For 8 crystals of three elements, the table gives the formation energy and volume per atom that SevenNet 0.13.0 yields at the SevenNet-0 level. Unlike the other columns, the mean atomic mass depends only on the formula.

\begin{tabular}{lrrrr}
\hline
crystal & structure & formation energy (eV/atom) & volume per atom (Å³) & mean atomic mass (u) \\
\hline
In2Cd5Ag & I4/mmm & 0.02 & 23.04 & 112.44 \\
V4Co3Sn4 & P3m1 & -0.02 & 15.84 & 77.76 \\
HfRhSb & half-Heusler & -0.22 & 21.82 & 134.39 \\
YMgTl & P-62m & -0.35 & 25.85 & 105.86 \\
Zr2Hf2O & P4/mmm & -1.04 & 18.32 & 111.09 \\
Mg3As2O8 & P2\_1/c & -2.06 & 13.89 & 26.98 \\
Ca6SnO8 & Fm-3m & -2.76 & 14.79 & 32.48 \\
ZrHfO4 & P-4m2 & -3.43 & 11.49 & 55.62 \\
\hline
\end{tabular}

A larger volume per atom tends to go with a higher mean atomic mass in this set. YMgTl and HfRhSb run against this tendency: YMgTl has the larger volume per atom of the two (25.85 Å³ against 21.82 Å³), yet its mean atomic mass, 105.86 u, is lower than that of HfRhSb, 134.39 u. The 4 crystals that contain oxygen have a mean volume per atom of 14.62 Å³, the others one of 21.64 Å³.